Table of films that contain silicon with their mean nearest-neighbour distance and surface energy

Each row of the table belongs to one of 11 films that contain silicon and shows its mean nearest-neighbour distance and surface energy, as UPET calculates them with PET-OMAD-S.

```
crystal          crystal structure    film  mean nearest-neighbour distance (Å)  surface energy (J/m²)
Si2C(010)                     C2/m   8.1 Å                               1.7487                  1.488
TiSiO4(010)                   Cmmm   6.3 Å                               1.7824                  0.832
Si3Ge2C3(110)                 Fmm2  11.9 Å                               1.9592                  1.675
Si2Ge2SnC(100)               I-4m2   3.7 Å                               2.1587                  0.741
NiSi(010)                     Pmmn   9.8 Å                               2.3117                  1.865
Pd2SiGe(100)                Pmn2_1   7.0 Å                               2.4102                  1.382
PdPtSi(10-10)                P-62m  16.7 Å                               2.4217                  1.827
TiPdSi2(100)                Pmn2_1   7.8 Å                               2.4937                  1.408
WMoSi3Ge(010)                 Amm2   6.8 Å                               2.5569                  2.085
W2MoSi4Ge2(100)               Fmm2   6.9 Å                               2.5648                  2.025
TiTaSi2(11-20)               P-6m2   7.3 Å                               2.5757                  1.963
```

The surface energy ranges from 0.741 J/m² for Si2Ge2SnC(100) to 2.085 J/m² for WMoSi3Ge(010). The surface energy and the mean nearest-neighbour distance tend to rise together: a higher surface energy usually comes with a larger mean nearest-neighbour distance. Compare Si2C(010) with Si2Ge2SnC(100): the surface energy is 1.488 J/m² for Si2C(010) and 0.741 J/m² for Si2Ge2SnC(100), while the mean nearest-neighbour distance is 1.7487 Å and 2.1587 Å. So the crystal with the higher surface energy here has the smaller mean nearest-neighbour distance. The comparison of Si3Ge2C3(110) with Pd2SiGe(100) shows the same kind of departure. With 1.675 J/m² against 1.382 J/m², Si3Ge2C3(110) has the higher surface energy, but its mean nearest-neighbour distance of 1.9592 Å is smaller than that of Pd2SiGe(100), which is 2.4102 Å.